# Results for magnesium-doped crystals: distance to the site's neighbours and maximum atomic spin moment

We calculated the distance to the site's neighbours and maximum atomic spin moment of 9 magnesium-doped crystals with PBE, running VASP, and the values are set out in the table below.

\begin{tabular}{lrrrr}
\hline
crystal & crystal structure & defect & mean distance to neighbours (Å) & max. spin moment of an atom (μB) \\
\hline
K2NiF4 & I4/mmm & Mg-doped, cell of 28 atoms & 2.0149 & 1.642 \\
InCoO3 & P6\_3/mmc & Mg-doped, cell of 30 atoms & 2.0567 & 1.483 \\
MnGa4 & Im-3m & Mg-doped, cell of 30 atoms & 2.5403 & 1.118 \\
ScAl3N4 & Cm & Mg-doped, cell of 32 atoms & 2.0546 & 0.172 \\
Al5InN6 & Cm & Mg-doped, cell of 36 atoms & 2.0806 & 0.106 \\
Al5GaN6 & P31m & Mg-doped, cell of 36 atoms & 2.0478 & 0.123 \\
ScAlN2 & Cm & Mg-doped, cell of 24 atoms & 2.0957 & 0.261 \\
ScAlO3 & R3c & Mg-doped, cell of 40 atoms & 2.0717 & 0.062 \\
YAgO2 & P6\_3/mmc & Mg-doped, +1.2\% biaxial strain in the (0001) plane, cell of 32 atoms & 1.9433 & 0.052 \\
\hline
\end{tabular}

Across these crystals, the distance to the site's neighbours did not follow the maximum atomic spin moment in any recognisable way. The values of the distance to the site's neighbours spanned the range between Mg-doped YAgO2, with 1.9433 Å, and Mg-doped MnGa4, with 2.5403 Å.